Crystals of space group R3c, calculated volume per atom, refractive index, band gap and static permittivity

Calculated values of volume per atom, refractive index, band gap and static permittivity are given below for 10 crystals of space group R3c. All calculations used r2SCAN and were run in the unnamed code.

```
crystal,volume per atom (Å³),long-wavelength refractive index,band gap (eV),static relative permittivity
NaTaS3,21.3,3.150,1.3,37
CdTiO3,11.3,2.382,3.1,37
SrTiO3,12.0,2.343,2.5,260
CaTiO3,11.3,2.286,3.2,53
NaNbO3,12.0,2.185,3.3,39
LiTaO3,10.5,2.151,4.4,38
ScInO3,12.2,2.087,3.5,16
ZnGeO3,9.5,2.072,2.5,18
ScGaO3,10.6,2.067,4.7,17
ScAlO3,9.8,1.976,5.3,15
```

- The data suggest that the refractive index is generally higher for crystals with a larger volume per atom.
- ScInO3 and CdTiO3 are an exception: the volume per atom of ScInO3 is larger (12.2 Å³ against 11.3 Å³), but its refractive index of 2.087 is lower than that of CdTiO3 (2.382).
- The volume per atom ranges from 9.5 Å³ for ZnGeO3 to 21.3 Å³ for NaTaS3.
- In the series ScAlO3 9.8 Å³, ScGaO3 10.6 Å³, ScInO3 12.2 Å³, one element is replaced by the next one down its group, and the volume per atom increases every time.